Calculated with HSE06 in VASP, the minimum direct gaps of 9 crystals of three elements are collected in the table below. Structures come from a prior relaxation with PBEsol. The mean atomic mass comes from the chemical formula, not from the calculations.

<table>
<tr><th>crystal</th><th>structure</th><th>mean atomic mass (u)</th><th>minimum direct gap (eV)</th></tr>
<tr><td>BaAgP</td><td>P6_3/mmc</td><td>92.06</td><td>1.32</td></tr>
<tr><td>Sn4SeS7</td><td>R3m</td><td>64.85</td><td>1.74</td></tr>
<tr><td>LiTaO3</td><td>P4/mbm</td><td>47.18</td><td>4.19</td></tr>
<tr><td>RbKO</td><td>P4/nmm</td><td>46.85</td><td>2.81</td></tr>
<tr><td>Al3In2P5</td><td>R3m</td><td>46.55</td><td>2.47</td></tr>
<tr><td>Al2CdS4</td><td>spinel</td><td>42.09</td><td>3.55</td></tr>
<tr><td>LiIO3</td><td>P6_3</td><td>36.37</td><td>4.94</td></tr>
<tr><td>K2ClF</td><td>P4/mmm</td><td>33.16</td><td>6.96</td></tr>
<tr><td>NbAlO4</td><td>P2_12_12</td><td>30.65</td><td>4.11</td></tr>
</table>

As the minimum direct gap increases, the mean atomic mass mostly decreases. Compare LiTaO3 with Al3In2P5: the minimum direct gap is 4.19 eV against 2.47 eV, while the mean atomic mass is 47.18 u against 46.55 u, so LiTaO3 has the higher mean atomic mass despite the larger minimum direct gap. At 6.96 eV, the minimum direct gap of K2ClF is the largest in the set, and at 1.32 eV, that of BaAgP is the smallest.